The table lists the Grüneisen parameter and Drude plasma energy of 11 crystals of three elements. We calculate all values with PBEsol in VASP.

```
crystal	structure	Grüneisen parameter at 300 K	Drude plasma energy (eV)
SrAgO2	P4/mmm	1.87	4.520
TaSiC2	P3m1	0.59	3.858
YCo2Si2	I4/mmm	1.52	3.945
BaIr2P2	I4/mmm	1.40	4.326
LiGa2Ru	Heusler	1.75	6.649
Al3CoCu	P3m1	1.54	4.734
MgCuBi	half-Heusler	1.74	3.863
HfCo2Si2	I4/mmm	1.71	4.459
WSiGe	I4mm	1.79	2.801
Li2AlRh	F-43m	1.32	6.567
LaCo2Si2	I4/mmm	1.41	4.006
```

Of all the crystals here, LiGa2Ru shows the highest Drude plasma energy, at 6.649 eV, while WSiGe shows the lowest Drude plasma energy, at 2.801 eV. Sorting the crystals by Drude plasma energy does not bring the Grüneisen parameter into any clear order. Averaged over the 5 crystals that contain silicon, the Drude plasma energy is 3.814 eV. For the remaining crystals, the mean is 5.110 eV.